**Results for point defects in crystals that contain tellurium: outward shift of the neighbours, maximum shift of a host atom and maximum gap near the Fermi level**

Calculated values of outward shift of the neighbours, maximum shift of a host atom and maximum gap near the Fermi level are given below for 14 point defects in crystals that contain tellurium. All calculations were performed with PBE in VASP.

```
crystal,crystal structure,defect,mean outward shift of neighbours (Å),max. shift of a host atom (Å),max. gap near the Fermi level (eV)
Li2ZrTeO6,R3,"O vacancy (3-fold site), cell of 39 atoms",0.12,1.0,1.76
ZnTe,I-4m2,"Te-on-Zn antisite, −1% biaxial strain in the (001) plane, cell of 32 atoms",0.30,0.4,0.79
Bi3SbTe3S3,–,"S vacancy (next to 4 Bi and 2 Sb), sheet, cell of 19 atoms",-0.08,0.4,0.59
SnSb2Te4,–,"Sn vacancy, sheet, cell of 27 atoms",-0.12,0.4,0.59
Mg4TeSeS2,P3m1,"Mg vacancy (next to 3 S and 1 Te), cell of 31 atoms",-0.02,0.3,1.86
Li2GeTeO6,R3,"Te-on-Li antisite (3-fold site), cell of 40 atoms",0.18,0.3,0.97
Rb4TeS,R-3m,"Rb vacancy (4-fold site), cell of 23 atoms",0.09,0.3,1.85
GeSb2Te4,–,"Te vacancy (next to 3 Ge), sheet, cell of 27 atoms",0.22,0.3,0.53
BiSb3Te3Se3,–,"Se vacancy (next to 2 Bi and 4 Sb), sheet, cell of 19 atoms",-0.10,0.3,0.32
ZnCdTe2,R3m,"Zn vacancy, cell of 27 atoms",-0.09,0.3,0.90
Sb2TeSe2,–,"Sb vacancy (next to 3 Se and 3 Te), sheet, cell of 34 atoms",0.00,0.2,0.75
Cd2TeSe,P3m1,"Cd-on-Te antisite, +1.5% biaxial strain in the (0001) plane, cell of 36 atoms",0.09,0.2,0.59
Zn4TeSe3,P-43m,"Se-on-Te antisite, cell of 32 atoms",-0.13,0.1,0.94
LaCuTeO,P4/nmm,"Cu vacancy, cell of 31 atoms",-0.04,0.1,1.30
```

No clear relation between the outward shift of the neighbours and the maximum gap near the Fermi level is seen in this table. The maximum gap near the Fermi level is largest for the Mg vacancy in Mg4TeSeS2 and smallest for the Se vacancy in BiSb3Te3Se3, with values of 1.86 eV and 0.32 eV respectively.